**Calculated band gap and electron affinity for films with (110) faces**

We calculated the band gap and electron affinity of 12 films with (110) faces with PBEsol, using PySCF, and the results are collected in the table.

| crystal | crystal structure | film | band gap (eV) | electron affinity (eV) |
|---|---|---|---|---|
| Eu2TeSe(110) | P4/mmm | 6.2 Å | 0.2 | 3.530 |
| AlSb(110) | zinc blende | 10.9 Å | 0.4 | 4.412 |
| InAs(110) | – | 11 Å, As at the surface | 0.6 | 4.229 |
| SnSeS(110) | I4_1md | 5.3 Å | 0.7 | 4.836 |
| SnPbSe2(110) | – | 9 Å, Sn at the surface | 0.8 | 4.155 |
| PbSe(110) | – | 9 Å, Pb at the surface | 1.0 | 3.780 |
| BaTe(110) | rock salt | 19.7 Å | 1.1 | 2.269 |
| Al3Sb2P(110) | Cmc2_1 | 12.5 Å | 1.2 | 3.960 |
| SrO(110) | rock salt | 9.1 Å | 1.7 | 1.280 |
| AlN(110) | zinc blende | 7.7 Å | 2.3 | 3.170 |
| PbCl2(110) | fluorite | 7.3 Å | 2.9 | 3.444 |
| CsBr(110) | CsCl type | 9.0 Å | 3.8 | 1.387 |

Of all the crystals listed, SnSeS(110) has the largest electron affinity (4.836 eV) and SrO(110) the smallest (1.280 eV). The band gap and the electron affinity tend to run against each other. Where the band gap is larger, the electron affinity is mostly smaller. SnSeS(110) does not fit this tendency: its band gap is larger than that of Eu2TeSe(110) (0.7 eV against 0.2 eV), yet its electron affinity is larger (4.836 eV against 3.530 eV). Likewise, when we compare PbCl2(110) with BaTe(110), PbCl2(110) has the larger band gap of the two, at 2.9 eV versus 1.1 eV, whereas its electron affinity, 3.444 eV, is larger than that of BaTe(110), which is 2.269 eV. Averaged over the 4 crystals that contain selenium, the electron affinity comes to 4.075 eV. For the remaining crystals the mean is 3.019 eV.